Computed band gaps for a set of crystals that contain silicon

The table below lists the band gaps of 13 crystals that contain silicon, calculated with HSE06@PBE in GPAW 26.7.0. Structural relaxation was carried out separately, using PBE, before the properties were calculated. The mean atomic mass column is taken from the formula rather than from the calculations. Some of the crystals considered here exist only on paper, and the calculations do not show which of them can be made.

```
crystal	structure	band gap (eV)	mean atomic mass (u)
Si2CN4	Aea2	5.75	17.74
SiO2	Pna2_1	7.44	20.03
Mg2SiGeO6	Cm	4.96	24.53
Si3SnO8	C2	5.29	27.58
Si3SnO8	C2/m	5.04	27.58
SiGe3O8	P3m1	4.76	31.16
Si9SnC2	P3	1.20	32.96
Si3Ge	Pm	1.05	39.22
HfSiO4	P-3m1	5.47	45.10
HfSiO4	P-4m2	3.82	45.10
Y3SiBrN4	P-43m	3.11	47.86
SiGe2SnS5	Cm	1.20	50.26
Si3Ge4Sn	I-42m	0.94	61.69
```

At 7.44 eV, the band gap of SiO2 is the largest in the set. At the other end, Si3Ge4Sn has a band gap of 0.94 eV. As a rule, though not in every case, the band gap is smaller where the mean atomic mass is higher. HfSiO4 (P-3m1) and SiGe3O8 go against this tendency. HfSiO4 (P-3m1) has the higher mean atomic mass (45.10 u against 31.16 u), yet its band gap is larger (5.47 eV against 4.76 eV). A second departure from the trend is found for Y3SiBrN4 and Si3Ge. Although the mean atomic mass of Y3SiBrN4 is higher (47.86 u compared with 39.22 u), its band gap is larger, at 3.11 eV against 1.05 eV for Si3Ge.